Computed net spin moment per atom, density of states near the Fermi level and work function for films that contain cobalt

For 12 films that contain cobalt, the table lists net spin moment per atom, density of states near the Fermi level and work function. These are calculated values, obtained with WC in SIESTA 5.4.2. For the geometries, I used structures that had been relaxed with PBE beforehand.

```
crystal          crystal structure                    film  net moment per atom (μB)  DOS within 0.2 eV of the Fermi level (states/eV per atom)  work function (eV)
FeCoB2(100)                 Pmn2_1                   7.5 Å                     0.296                                                      0.624                4.94
MnCoP(010)                    Pnma                   6.9 Å                     1.012                                                      0.672                4.30
CoNi3Pd2(010)                 Amm2                   3.7 Å                     0.844                                                      1.570                4.74
Co2PdPt(110)                  Pmmm                   6.5 Å                     1.198                                                      1.225                5.15
Fe3Co2B5(010)                    –  7 Å, Co at the surface                     0.412                                                      0.842                5.10
ScTaCo2(110)                P4/mmm                   6.5 Å                     0.065                                                      0.790                3.56
FeCo(110)                CsCl type                  10.0 Å                     2.263                                                      0.631                4.72
ZnCo(10-10)              NiAs type                   9.0 Å                     0.673                                                      0.933                4.36
FeCo2Pt3(010)                 C2/m                   3.8 Å                     1.448                                                      1.234                4.87
CoAg(11-20)                   R-3m                   8.1 Å                     0.884                                                      1.184                3.95
Al2CoCuRu2(100)               Cmmm                   6.2 Å                     0.330                                                      1.188                4.63
MnFe2CoNi2(001)               P2/m                  12.2 Å                     2.026                                                      0.662                4.72
```

Comparing net spin moment per atom with work function across these crystals, I find no recognisable pattern. FeCo(110) has the largest net spin moment per atom in the table, at 2.263 μB, and ScTaCo2(110) the smallest, at 0.065 μB. CoNi3Pd2(010) and MnFe2CoNi2(001) have almost the same work function (4.74 eV and 4.72 eV), but their net spin moment per atom differs clearly (0.844 μB against 2.026 μB).